### Calculated values of formation energy and mean nearest-neighbour distance for crystals that contain bismuth

This table holds calculated values, not measured ones: the formation energy and mean nearest-neighbour distance of 11 crystals that contain bismuth, obtained with PBEsol in VASP.

| crystal | structure | formation energy (eV/atom) | mean nearest-neighbour distance (Å) |
|---|---|---|---|
| TiBiO3 | R3m | -2.1113 | 2.0397 |
| Sr2RuBiO6 | Fm-3m | -1.8355 | 2.1704 |
| Li2BiPO6 | R3 | -1.7125 | 1.8317 |
| InCoNi2Bi | P3m1 | 0.1424 | 2.4672 |
| MnCdBi2 | P4/nmm | 0.2622 | 2.9956 |
| Li3BiSe3 | R3c | -0.8812 | 2.5413 |
| NbSi2BiO8 | I-4m2 | -2.4143 | 1.7387 |
| Bi4S3O3 | P2/m | -0.6143 | 2.4848 |
| Sn6BiAs3 | R-3m | 0.1741 | 2.9106 |
| TiRuBi2O6 | P4/mmm | -1.5061 | 2.1088 |
| Ca2NbBiO6 | Pmm2 | -2.4222 | 2.0435 |

On the whole, the formation energy is higher where the mean nearest-neighbour distance is larger, though not in every case. Compare Li3BiSe3 with InCoNi2Bi. Although Li3BiSe3 has the larger mean nearest-neighbour distance, 2.5413 Å against 2.4672 Å, its formation energy of -0.8812 eV/atom is lower than that of InCoNi2Bi, 0.1424 eV/atom. I find the highest formation energy for MnCdBi2, 0.2622 eV/atom, and the lowest for Ca2NbBiO6, -2.4222 eV/atom.